### Results for crystals that contain iron: degree of spin polarisation near the Fermi level and maximum atomic spin moment

For 11 crystals that contain iron, the degree of spin polarisation near the Fermi level and maximum atomic spin moment were calculated with LAK. The calculations were performed with VASP 6.6.1, and the results are collected in the table. The crystal structures were relaxed beforehand with PBEsol. The mean atomic mass depends only on the chemical formula and is therefore not a result of the calculations.

| crystal | structure | degree of spin polarisation (%) | mean atomic mass (u) | max. spin moment of an atom (μB) |
|---|---|---|---|---|
| Fe2Ni3Pt3 | P4mm | 48.12 | 109 | 3.444 |
| FePd2Pt | Pmmm | 56.23 | 116 | 3.425 |
| FeCoB2 | Pmn2_1 | 39.23 | 34 | 2.225 |
| Fe3CoNiPt | Pm | 57.29 | 80 | 3.033 |
| Fe3Co | P4/mmm | 26.13 | 57 | 2.825 |
| FeCo | CsCl type | 16.57 | 57 | 3.045 |
| FeNi3 | I4/mmm | 66.79 | 58 | 3.138 |
| AlFe3Ge | Pm-3m | 61.79 | 53 | 2.500 |
| FeNiSbI | P3m1 | 34.28 | 91 | 2.604 |
| Fe2Pd3Pt3 | P4mm | 48.90 | 127 | 3.551 |
| Fe2CoNi | Pmmm | 69.56 | 57 | 2.894 |

No clear relation between the maximum atomic spin moment and the degree of spin polarisation near the Fermi level is apparent in this table.